## Computed formation energy, mean nearest-neighbour distance and density for crystals of space group P4mm

The following table holds formation energy, mean nearest-neighbour distance and density of 12 crystals of space group P4mm, as computed with rev-vdW-DF2 in VASP.

```json
[
  {"crystal": "ScInPI", "formation energy (eV/atom)": -0.68, "mean nearest-neighbour distance (Å)": 2.85, "density (g/cm³)": 4.4},
  {"crystal": "ScInPBr", "formation energy (eV/atom)": -0.81, "mean nearest-neighbour distance (Å)": 2.80, "density (g/cm³)": 4.1},
  {"crystal": "CdSn3Se4", "formation energy (eV/atom)": -0.29, "mean nearest-neighbour distance (Å)": 2.80, "density (g/cm³)": 6.0},
  {"crystal": "AgSn2SbBr8", "formation energy (eV/atom)": -0.65, "mean nearest-neighbour distance (Å)": 2.76, "density (g/cm³)": 3.8},
  {"crystal": "ScInPCl", "formation energy (eV/atom)": -0.86, "mean nearest-neighbour distance (Å)": 2.75, "density (g/cm³)": 3.5},
  {"crystal": "LiSn2SbBr8", "formation energy (eV/atom)": -0.87, "mean nearest-neighbour distance (Å)": 2.72, "density (g/cm³)": 3.5},
  {"crystal": "CaSnO2", "formation energy (eV/atom)": -2.15, "mean nearest-neighbour distance (Å)": 2.22, "density (g/cm³)": 4.5},
  {"crystal": "Cd2CuSn3O6", "formation energy (eV/atom)": -1.03, "mean nearest-neighbour distance (Å)": 2.17, "density (g/cm³)": 6.2},
  {"crystal": "Zn2Ge3Pb3O8", "formation energy (eV/atom)": -1.17, "mean nearest-neighbour distance (Å)": 2.12, "density (g/cm³)": 6.8},
  {"crystal": "ScBiO3", "formation energy (eV/atom)": -2.48, "mean nearest-neighbour distance (Å)": 2.07, "density (g/cm³)": 6.9},
  {"crystal": "LiGaO2", "formation energy (eV/atom)": -1.68, "mean nearest-neighbour distance (Å)": 1.90, "density (g/cm³)": 3.3},
  {"crystal": "MnPO3", "formation energy (eV/atom)": -1.01, "mean nearest-neighbour distance (Å)": 1.84, "density (g/cm³)": 3.8}
]
```

Among these crystals, CdSn3Se4 shows the highest formation energy (-0.29 eV/atom), while ScBiO3 shows the lowest (-2.48 eV/atom). We see a general tendency for a higher formation energy to go with a larger mean nearest-neighbour distance. Not every pair follows the pattern. For MnPO3 and CaSnO2, the formation energies are -1.01 eV/atom and -2.15 eV/atom, so MnPO3 has the higher formation energy, yet the mean nearest-neighbour distances are 1.84 Å and 2.22 Å, and the mean nearest-neighbour distance of MnPO3 is the smaller one.

Calculations of this kind leave open whether every crystal here can be made. Some of them exist only on paper.